Distance to the site's neighbours, substitution energy and maximum gap near the Fermi level for a set of fluorine-doped crystals that contain oxygen

For 8 fluorine-doped crystals that contain oxygen, the following table gives the distance to the site's neighbours, substitution energy and maximum gap near the Fermi level as calculated with PBEsol in the unnamed code.

| crystal | crystal structure | defect | mean distance to neighbours (Å) | substitution energy (eV) | max. gap near the Fermi level (eV) |
|---|---|---|---|---|---|
| MgZnO2 | R-3m | F-doped, −1.5% biaxial strain in the (0001) plane, cell of 52 atoms | 2.23 | 1.19 | 2.467 |
| GeO2 | P4_12_12 | F-doped, cell of 24 atoms | 2.14 | 0.93 | 1.925 |
| ZrO2 | Pca2_1 | F-doped, cell of 24 atoms | 2.23 | 1.19 | 3.750 |
| Y2TaNbO8 | C2 | F-doped, cell of 24 atoms | 2.09 | 0.78 | 3.227 |
| MgZn6CdO8 | Cm | F-doped, cell of 32 atoms | 2.22 | -0.09 | 0.692 |
| MgO | rock salt | F-doped, cell of 32 atoms | 2.22 | 2.73 | 4.059 |
| ThO2 | fluorite | F-doped, cell of 24 atoms | 2.48 | 1.58 | 4.173 |
| BaTiO3 | R3m | F-doped, cell of 35 atoms | 2.19 | -0.67 | 1.930 |

The substitution energy ranges from -0.67 eV for F-doped BaTiO3 to 2.73 eV for F-doped MgO. The table shows a general tendency for the maximum gap near the Fermi level to increase along with the substitution energy, although not in every case. Compared with F-doped Y2TaNbO8, F-doped MgZnO2 has a higher substitution energy, 1.19 eV against 0.78 eV, but a maximum gap near the Fermi level that is smaller, 2.467 eV against 3.227 eV. Defect energies refer to neutral defects, with atoms exchanged with the pure elements.